# Results for crystals of the CsCl type: lattice parameter a, density and Fermi velocity

We computed lattice parameter a, density and Fermi velocity with LAK in VASP for 11 crystals of the CsCl type, and the table gives the results.

```
crystal	a (Å)	density (g/cm³)	mean Fermi velocity (×10⁵ m/s)
BeNi	2.6128	6.3	4.451
LiNi	2.8438	4.7	4.785
NiRu	2.9359	10.5	4.966
NiGe	2.9770	8.3	7.028
ZnCu	2.9811	8.1	13.253
GaRu	3.0419	10.1	4.784
NiSn	3.2192	8.8	6.058
AuW	3.2389	18.6	3.777
NbMo	3.2674	9.0	7.714
MgAg	3.3658	5.8	13.213
CsK	5.7228	1.5	4.714
```

Of all entries, AuW has the highest density, at 18.6 g/cm³, and CsK the lowest, at 1.5 g/cm³. There is no obvious pattern linking the Fermi velocity to the density in these results. For GaRu the Fermi velocity is 4.784 ×10⁵ m/s, for CsK it is 4.714 ×10⁵ m/s, which is nearly the same. The density, however, is 10.1 g/cm³ for GaRu and 1.5 g/cm³ for CsK.